### Indium vacancies: maximum shift of a host atom and outward shift of the neighbours

The table holds 16 indium vacancies with their maximum shift of a host atom and outward shift of the neighbours, all calculated with PBE using VASP.

| crystal | crystal structure | defect | max. shift of a host atom (Å) | mean outward shift of neighbours (Å) |
|---|---|---|---|---|
| Ga2In4As3P3 | Cm | In vacancy (site 4 of 4), cell of 23 atoms | 0.548 | -0.229 |
| AlInAs2 | R3m | In vacancy, cell of 27 atoms | 0.466 | -0.320 |
| InAs | wurtzite | In vacancy, −3% biaxial strain in the (0001) plane, cell of 35 atoms | 0.431 | -0.410 |
| AlInP2 | R3m | In vacancy, cell of 27 atoms | 0.386 | -0.242 |
| Ga2In2AsP3 | R3m | In vacancy (next to 1 As and 3 P), cell of 31 atoms | 0.383 | -0.281 |
| GaIn4As2P3 | Cm | In vacancy (next to 3 As and 1 P), cell of 29 atoms | 0.373 | -0.330 |
| GaIn3O6 | R3 | In vacancy (site 3 of 3), cell of 39 atoms | 0.364 | 0.181 |
| AgInTe2 | R3m | In vacancy, cell of 27 atoms | 0.343 | -0.161 |
| Sc2AlInO6 | R3 | In vacancy, cell of 39 atoms | 0.334 | 0.164 |
| GaIn3N4 | P3m1 | In vacancy (site 2 of 3), cell of 31 atoms | 0.326 | 0.201 |
| In2CdO4 | spinel | In vacancy, cell of 27 atoms | 0.269 | 0.248 |
| GaInAsP | P3m1 | In vacancy, cell of 35 atoms | 0.263 | -0.226 |
| In2O3 | Ia-3 | In vacancy (site 2 of 2), cell of 39 atoms | 0.222 | 0.209 |
| Al3InN4 | P3m1 | In vacancy, cell of 31 atoms | 0.203 | 0.076 |
| ScZnInO4 | Imma | In vacancy, cell of 27 atoms | 0.197 | 0.180 |
| AlInCdO4 | Imma | In vacancy, cell of 27 atoms | 0.187 | 0.125 |

On the whole the outward shift of the neighbours falls as the maximum shift of a host atom rises, with some exceptions. I note the In vacancy in GaIn3O6 as an exception. Against the In vacancy in GaInAsP, it has the larger maximum shift of a host atom (0.364 Å against 0.263 Å), while its outward shift of the neighbours is larger (0.181 Å against -0.226 Å). The In vacancy in In2CdO4 has the largest outward shift of the neighbours in the table (0.248 Å), and the In vacancy in InAs has the smallest outward shift of the neighbours (-0.410 Å).